### The volume per atom, formation energy and density of states near the Fermi level of crystals of space group I4/mcm

Listed below are 8 crystals of space group I4/mcm together with their volume per atom, formation energy and density of states near the Fermi level, as calculated with PBEsol using the unnamed code.

| crystal | volume per atom (Å³) | formation energy (eV/atom) | DOS within 0.2 eV of the Fermi level (states/eV per atom) |
|---|---|---|---|
| AgSi2 | 16.55 | 0.438 | 0.418 |
| Th2Ag | 26.77 | -0.073 | 1.239 |
| Mg2Ge | 20.48 | -0.123 | 0.392 |
| CoSn2 | 17.74 | -0.140 | 0.487 |
| Na2Au | 24.56 | -0.218 | 0.299 |
| MnSi2 | 12.21 | -0.359 | 0.601 |
| Fe2B | 8.60 | -0.381 | 0.832 |
| Mn2P | 10.51 | -0.416 | 1.188 |

Among these crystals, Th2Ag has the largest volume per atom, at 26.77 Å³, and Fe2B the smallest, at 8.60 Å³. For most pairs of crystals, the one with the larger volume per atom also has the higher formation energy. The comparison of Na2Au with AgSi2 departs from the trend: the volume per atom is 24.56 Å³ for Na2Au and 16.55 Å³ for AgSi2, but the formation energy is -0.218 eV/atom and 0.438 eV/atom, so Na2Au has the lower value.